We calculate the electron affinity, minimum direct gap and ionisation energy of 6 films with (110) faces with HSE06 in VASP 6.6.1, and the table below gives the results. Before these calculations, PBE relaxes all crystal structures.

| crystal | crystal structure | film | electron affinity (eV) | minimum direct gap (eV) | ionisation energy (eV) |
|---|---|---|---|---|---|
| ZnGeP2(110) | I-42d | 5.8 Å | 4.9 | 1.0 | 5.87 |
| YScN2(110) | P4/mmm | 4.7 Å | 2.0 | 1.5 | 3.42 |
| ScAlN2(110) | P4/mmm | 8.7 Å | 1.8 | 2.5 | 4.30 |
| InN(110) | zinc blende | 8.9 Å | 4.7 | 1.1 | 5.85 |
| BaS(110) | rock salt | 13.7 Å | 1.6 | 2.9 | 4.45 |
| Ba2Te3(110) | I4_1md | 7.0 Å | 3.2 | 1.4 | 4.59 |

The minimum direct gap ranges from 1.0 eV for ZnGeP2(110) to 2.9 eV for BaS(110). The ranking by minimum direct gap runs exactly opposite to the ranking by electron affinity.